**Volume per atom, density and formation energy of crystals that contain gallium**

For 9 crystals that contain gallium we calculated the volume per atom, density and formation energy with PBE+D3(BJ) in VASP 6.6.1, and the table collects those values. The mean atomic mass column is just worked out from the formula of each crystal.

```
crystal              volume per atom (Å³)  density (g/cm³)  formation energy (eV/atom)  mean atomic mass (u)
AlGaCl6 (C2)                       22.817              2.8                       −1.42                    39
Ga2In2TeSeS2 (P31m)                26.735              5.0                       −0.45                    80
AlGa3Sb4 (P3m1)                    28.874              5.2                       −0.08                    90
Ga3Au (P6_3/mmc)                   17.964              9.4                       −0.03                   102
ZnGa2S4 (I-4)                      20.487              3.9                       −0.83                    48
GaTe (R3m)                         29.814              5.5                       −0.31                    99
AlGaS3 (R3c)                       17.498              3.7                       −0.91                    39
GaSb3Te2Se4 (R3m)                  26.460              6.3                       −0.25                   101
Ga2B2PN3 (P3m1)                    11.630              4.2                       −0.13                    29
```

Among these crystals, Ga3Au has the highest formation energy, −0.03 eV/atom, while AlGaCl6 has the lowest, −1.42 eV/atom. If you sort by density, you'll see that the formation energy mostly goes up along with it, so a higher density tends to come with a higher formation energy. If you compare GaTe with Ga2B2PN3, it goes against the trend. GaTe has the higher density (5.5 g/cm³ against 4.2 g/cm³), and still its formation energy (−0.31 eV/atom) is lower than that of Ga2B2PN3 (−0.13 eV/atom). Take the 3 crystals that contain aluminium. Their mean formation energy is −0.80 eV/atom. For the remaining crystals it's −0.33 eV/atom.

Some of these crystals exist only on paper, and calculations like these cannot tell us which of them can be made.